# Distance to the site's neighbours, change in volume per atom and substitution energy in indium-doped crystals that contain silicon

The table below lists 15 indium-doped crystals that contain silicon. For each crystal it gives the distance to the site's neighbours, change in volume per atom and substitution energy. All values were calculated with PBEsol in the unnamed code.

```
crystal     crystal structure                      defect  mean distance to neighbours (Å)  change in volume (%)  substitution energy (eV)
Si2Sn                      Cm  In-doped, cell of 36 atoms                            2.599                  −0.2                     0.333
Pt2SiGe                    Pm  In-doped, cell of 32 atoms                            2.759                   1.0                     0.027
BeAg2SiS4                 I-4  In-doped, cell of 40 atoms                            2.441                   2.1                     1.396
IrRuSi2                P4/mmm  In-doped, cell of 32 atoms                            2.836                   2.4                     3.623
ZrHfSi2                P2_1/m  In-doped, cell of 32 atoms                            2.793                   1.9                     2.058
SiGe6C                   P3m1  In-doped, cell of 32 atoms                            2.529                   1.3                     0.973
MgCu2SiS4              Pmn2_1  In-doped, cell of 32 atoms                            2.437                   2.7                     1.161
SiGe5N8                    Pm  In-doped, cell of 28 atoms                            2.038                   3.5                     2.903
MgZnSi2O6                  R3  In-doped, cell of 40 atoms                            2.091                   3.9                     6.790
MoSi2                  P6_222  In-doped, cell of 27 atoms                            2.698                   2.5                     2.077
ZnGa2SiAs4              I-42m  In-doped, cell of 40 atoms                            2.593                   1.1                     0.385
CoSi2                fluorite  In-doped, cell of 24 atoms                            2.440                   3.4                     2.191
Si5Sn                   P-3m1  In-doped, cell of 36 atoms                            2.640                   1.1                     0.741
Si5Ge5SnC                  Pm  In-doped, cell of 24 atoms                            2.523                   2.4                    −0.705
MnCo2Si               Heusler  In-doped, cell of 32 atoms                            2.532                   2.2                     2.244
```

Now compare the substitution energy with the change in volume per atom. Crystals with a higher substitution energy mostly have a larger change in volume per atom as well. This is a tendency, not a strict rule. Not every crystal follows this trend. Compare In-doped SiGe6C with In-doped Si5Ge5SnC. In-doped SiGe6C has the higher substitution energy of the two, 0.973 eV against −0.705 eV. Yet its change in volume per atom is smaller, 1.3 % against 2.4 %.

All defects here are neutral. Their energies assume that atoms are exchanged with the pure elements.